# The formation energy, minimum direct gap and mean nearest-neighbour distance of crystals that contain sulfur

Collected here are the formation energy, minimum direct gap and mean nearest-neighbour distance of 10 crystals that contain sulfur, as obtained from r2SCAN+rVV10 calculations in the unnamed plane-wave code. Unlike the other columns, the mean atomic mass is not calculated but follows directly from the formula.

```
crystal           mean atomic mass (u)  formation energy (eV/atom)  minimum direct gap (eV)  mean nearest-neighbour distance (Å)
Mg5TeSe3S (Imm2)                 51.81                       -1.40                      2.6                               2.5622
SrPtS2O (Cmcm)                   72.56                       -1.23                      0.8                               2.3790
HgSO4 (Pmn2_1)                   49.44                       -1.21                      2.5                               1.6107
MgPbS2 (I4/mcm)                  73.91                       -1.06                      0.3                               2.6402
InS (P-6m2)                      73.44                       -0.75                      1.2                               2.5215
In4Se3S (P3m1)                   91.03                       -0.67                      0.9                               2.6134
Al2Bi2Te3S3 (Pm)                 95.09                       -0.51                      0.8                               2.6222
Bi4Te3S3 (R3m)                  131.49                       -0.39                      0.5                               2.9562
GePS3 (Pc)                       39.96                       -0.36                      2.4                               2.1087
Ge2SeS (Pm)                      64.07                       -0.27                      1.2                               2.4645
```

On the whole, a higher mean atomic mass goes with a larger mean nearest-neighbour distance in this table. For SrPtS2O and Mg5TeSe3S the tendency does not hold. With 72.56 u, the mean atomic mass of SrPtS2O is higher than the 51.81 u of Mg5TeSe3S, yet its mean nearest-neighbour distance, 2.3790 Å, is smaller than 2.5622 Å. With 2.9562 Å, Bi4Te3S3 shows the largest mean nearest-neighbour distance of the set, whereas HgSO4, at 1.6107 Å, shows the smallest mean nearest-neighbour distance.